This data set lists the maximum zone-centre phonon frequency without LO shift, minimum optical phonon frequency and density of 11 crystals of space group P-3m1 that contain nitrogen, all calculated with PET-OMat-S in UPET.

| crystal | max. phonon at Γ, no LO shift (cm⁻¹) | min. optical phonon at Γ (cm⁻¹) | density (g/cm³) |
|---|---|---|---|
| Mg2PbN2 | 454 | 58 | 6.3 |
| Hf4Sn2CN | 592 | 53 | 11.8 |
| Cr2Mo4CN | 646 | -85 | 8.3 |
| Zr3CN2 | 664 | 77 | 7.0 |
| CrMo5N6 | 560 | 94 | 8.7 |
| ScInBN3 | 1048 | -416 | 4.5 |
| Zr2CrCN2 | 591 | 150 | 6.7 |
| ScAlBN3 | 1066 | -392 | 3.3 |
| ScGaBN3 | 934 | -344 | 4.2 |
| VMoN2 | 610 | 199 | 7.7 |
| Mg2CdN2 | 484 | 101 | 4.8 |

Looking at the minimum optical phonon frequency and the maximum zone-centre phonon frequency without LO shift side by side, one tends to fall as the other rises: a higher minimum optical phonon frequency mostly comes with a lower maximum zone-centre phonon frequency without LO shift. Set against Mg2PbN2, VMoN2 breaks the pattern: with 199 cm⁻¹ its minimum optical phonon frequency is higher than the 58 cm⁻¹ of Mg2PbN2, but with 610 cm⁻¹ its maximum zone-centre phonon frequency without LO shift is higher than the 454 cm⁻¹ of Mg2PbN2. Among the crystals listed, the highest minimum optical phonon frequency belongs to VMoN2 (199 cm⁻¹) and the lowest minimum optical phonon frequency to ScInBN3 (-416 cm⁻¹). The mean minimum optical phonon frequency is -384 cm⁻¹ among the 3 crystals that contain boron and 81 cm⁻¹ among the rest. In the series ScAlBN3 -392 cm⁻¹, ScGaBN3 -344 cm⁻¹, ScInBN3 -416 cm⁻¹, where only one element changes as it moves down its group, the minimum optical phonon frequency does not change in one direction throughout.

The phonon frequencies are tabulated with imaginary values written as negative numbers, and a structure with such a value is not stable in this form.